The outward shift of the neighbours and maximum shift of a host atom of sulfur vacancies in crystals that contain sulfur

The table below lists the outward shift of the neighbours and maximum shift of a host atom of 9 sulfur vacancies in crystals that contain sulfur. All values were calculated with PBE+D3(BJ) in VASP 6.6.1.

```
crystal    crystal structure                                                                                defect  mean outward shift of neighbours (Å)  max. shift of a host atom (Å)
SiSnSe2S2                 Pm                                   S vacancy (next to 2 Si and 1 Sn), cell of 23 atoms                                -0.100                           1.32
TiMoTeS3                P3m1                                             S vacancy (site 1 of 3), cell of 23 atoms                                 0.262                           0.76
GeSnSe3S                P3m1                                                           S vacancy, cell of 23 atoms                                 0.007                           0.67
ZrSn3S8                 C2/m                                             S vacancy (site 1 of 4), cell of 23 atoms                                 0.021                           0.63
TaWS4                  P-6m2                                            S vacancy (next to 3 Ta), cell of 23 atoms                                 0.142                           0.30
Nb2W2SeS7                 Pm                                             S vacancy (site 2 of 7), cell of 23 atoms                                -0.097                           0.16
MoSeS                   P3m1                                             S vacancy (site 4 of 4), cell of 35 atoms                                 0.006                           0.09
ZrHfS4                 P-3m1  S vacancy (next to 3 Hf), +1.5% biaxial strain in the (0001) plane, cell of 23 atoms                                 0.078                           0.08
WSeS                    P3m1                                             S vacancy (site 2 of 4), cell of 35 atoms                                -0.043                           0.04
```

Of the crystals in the table, the S vacancy in TiMoTeS3 has the largest outward shift of the neighbours, at 0.262 Å, and the S vacancy in SiSnSe2S2 has the smallest, at -0.100 Å. In this table, the outward shift of the neighbours and the maximum shift of a host atom show no clear relation to each other. The 5 crystals that contain selenium have a mean outward shift of the neighbours of -0.045 Å, against 0.126 Å for the rest.